# A table of single layers and their band gap and maximum atomic spin moment

For a first look at single layers, the table shows the band gap and maximum atomic spin moment of 9 of them, as calculated with MS2 in GPAW 26.7.0. Keep in mind that the structures were first relaxed with PBEsol, and only then were the values calculated with another method.

| crystal | band gap (eV) | max. spin moment of an atom (μB) |
|---|---|---|
| CuF2 | 2.0 | 0.8 |
| VCrBr5Cl | 1.4 | 2.7 |
| VAsBr | 0.4 | 0.9 |
| CrSnTe3 | 0.3 | 2.8 |
| VTeSe | 0.3 | 0.9 |
| VFeTe2S2 | 0.0 | 0.6 |
| TiTaSe2S2 | 0.0 | 0.3 |
| NiO | 0.0 | 1.2 |
| VMn2SbS5 | 0.0 | 4.2 |

For this set of crystals, there is no clear link between the band gap and the maximum atomic spin moment. Of all the crystals in the table, VMn2SbS5 has the largest maximum atomic spin moment, 4.2 μB, and TiTaSe2S2 has the smallest, 0.3 μB.